Listed are 11 crystals that contain carbon together with their density, formation energy and volume per atom. The numbers come from calculations with WC, run in SIESTA 5.4.2. Keep in mind that the mean atomic mass is simply worked out from the formula and is not an output of the calculations.

```
crystal    structure  density (g/cm³)  formation energy (eV/atom)  mean atomic mass (u)  volume per atom (Å³)
Ta2W2C3N        Fmm2           15.104                     −0.5907                  97.5                  10.7
Ta2NbC3         Ima2           11.313                     −0.1634                  81.8                  12.0
TaNbC2        P4/mmm           11.173                     −0.7022                  74.5                  11.1
ZrHf2C3       I4/mmm           10.746                     −1.0372                  80.7                  12.5
Zr5HfC3N3         Cm            8.017                     −1.6458                  59.4                  12.3
Nb5C2N3        P-6m2            8.006                     −1.0690                  53.1                  11.0
Zr5C2N3        P-6m2            6.854                     −1.1722                  52.2                  12.7
ZrVC2           R-3m            6.437                     −0.6796                  41.5                  10.7
Ti3AlC         Pm-3m            4.231                     −0.6598                  36.5                  14.3
Li2As2C       I4/mmm            2.179                      0.2793                  35.1                  26.8
Li2P2C        I4/mmm            1.219                      0.0820                  17.6                  23.9
```

There is a general tendency for a higher density to go with a smaller volume per atom. Do not expect it to hold for every pair. ZrHf2C3 runs against this trend. Its density is higher than that of ZrVC2 (10.746 g/cm³ against 6.437 g/cm³), yet its volume per atom is larger (12.5 Å³ against 10.7 Å³). Although the atoms of ZrHf2C3 take up more room than those of ZrVC2, they are heavier on average (80.7 u against 41.5 u). As density is mean atomic mass divided by volume per atom, this makes ZrHf2C3 the denser one.